### Films with (10-10) faces: calculated electron affinity, band gap and ionisation energy

The following table gives the electron affinity, band gap and ionisation energy for 11 films with (10-10) faces. These values come from HSE06@PBE calculations carried out in GPAW. The calculations start from structures previously relaxed with PBE.

| crystal | crystal structure | film | electron affinity (eV) | band gap (eV) | ionisation energy (eV) |
|---|---|---|---|---|---|
| HgTe(10-10) | P3_221 | 5.5 Å | 3.9 | 0.9 | 4.76 |
| Pb6SeS5(10-10) | P-3m1 | 3.7 Å | 3.4 | 1.6 | 4.99 |
| ZnS(10-10) | P6_3mc | 4.4 Å | 4.0 | 1.7 | 5.71 |
| AlGa2In3N6(10-10) | P31m | 15.2 Å | 4.4 | 1.6 | 6.03 |
| Cs2BrCl(10-10) | R-3m | 8.9 Å | 1.8 | 4.3 | 6.07 |
| MgTe(10-10) | wurtzite | 16.0 Å | 3.1 | 3.2 | 6.31 |
| ZnSe(10-10) | wurtzite | 10.5 Å | 3.8 | 2.6 | 6.37 |
| AlGa5N6(10-10) | P31m | 4.8 Å | 3.9 | 2.5 | 6.40 |
| AlN(10-10) | wurtzite | 16.3 Å | 2.6 | 4.0 | 6.56 |
| Al5GaN6(10-10) | P31m | 9.4 Å | 2.7 | 4.0 | 6.76 |
| BN(10-10) | wurtzite | 11.1 Å | 2.0 | 5.3 | 7.28 |

The ionisation energy mostly increases together with the band gap. The trend does not hold for Cs2BrCl(10-10) and AlGa5N6(10-10). Although the band gap of Cs2BrCl(10-10) is larger (4.3 eV compared with 2.5 eV), its ionisation energy is lower, at 6.07 eV against 6.40 eV.